A look at bulk moduli across crystals of two elements

Below you'll find the bulk moduli of 14 crystals of two elements. Everything was calculated in the unnamed code at the PBE0 level. The mean atomic mass is fixed by the formula alone and isn't an output of the calculations.

| crystal | structure | bulk modulus (GPa) | mean atomic mass (u) |
|---|---|---|---|
| NiSi2 | fluorite | 156 | 38.3 |
| ZrO2 | fluorite | 263 | 41.1 |
| FeAl | CsCl type | 200 | 41.4 |
| NiAl | CsCl type | 174 | 42.8 |
| CoAl | CsCl type | 205 | 43.0 |
| ZrN | rock salt | 274 | 52.6 |
| RuAl | CsCl type | 227 | 64.0 |
| InN | zinc blende | 145 | 64.4 |
| CuZn | CsCl type | 110 | 64.5 |
| Rb2S | antifluorite | 17 | 67.7 |
| AlSb | zinc blende | 57 | 74.4 |
| PtAl2 | fluorite | 140 | 83.0 |
| LaSe | rock salt | 75 | 108.9 |
| PdIn | CsCl type | 128 | 110.6 |

ZrN has the highest bulk modulus here, 274 GPa. At the other end is Rb2S, with 17 GPa. Crystals with a higher mean atomic mass mostly have a lower bulk modulus. One exception is ZrN against NiSi2: ZrN has the higher mean atomic mass (52.6 u versus 38.3 u), but its bulk modulus is higher, 274 GPa versus 156 GPa. If you only looked at mean atomic mass, you'd call RuAl (64.0 u) and CuZn (64.5 u) alike. Their bulk modulus of 227 GPa and 110 GPa says otherwise.